The table lists the densities of states near the Fermi level of 10 crystals that contain titanium, calculated with OFR2 in VASP 6.6.1. Structures come from an earlier relaxation with r2SCAN. Mean atomic masses are taken from the formulae, not from the calculations.

| crystal | structure | mean atomic mass (u) | DOS within 0.2 eV of the Fermi level (states/eV per atom) |
|---|---|---|---|
| TiIr2Mo5 | P-4m2 | 114.0 | 1.00 |
| Ti3Ir | Pm-3n | 84.0 | 1.34 |
| Ti2Mo | I4/mmm | 63.9 | 1.62 |
| Ti2SiGe3 | C2 | 57.0 | 0.35 |
| Ti4InGeC2 | P-6m2 | 50.4 | 0.41 |
| BaSrTiNbO6 | F-43m | 46.2 | 0.21 |
| TiSi2 | Fddd | 34.7 | 0.36 |
| TiSi2 | Cmcm | 34.7 | 0.26 |
| Ti5Al2C3 | R-3m | 32.9 | 0.33 |
| Ca2Ti2O5 | P4/mmm | 28.4 | 0.32 |

Values of density of states near the Fermi level range from 0.21 states/eV per atom for BaSrTiNbO6 to 1.62 states/eV per atom for Ti2Mo. The density of states near the Fermi level and the mean atomic mass broadly move together: crystals with a higher density of states near the Fermi level generally have a higher mean atomic mass. Compare Ti5Al2C3 with BaSrTiNbO6: the density of states near the Fermi level is 0.33 states/eV per atom against 0.21 states/eV per atom, so higher for Ti5Al2C3, while the mean atomic mass of Ti5Al2C3 is lower, 32.9 u against 46.2 u.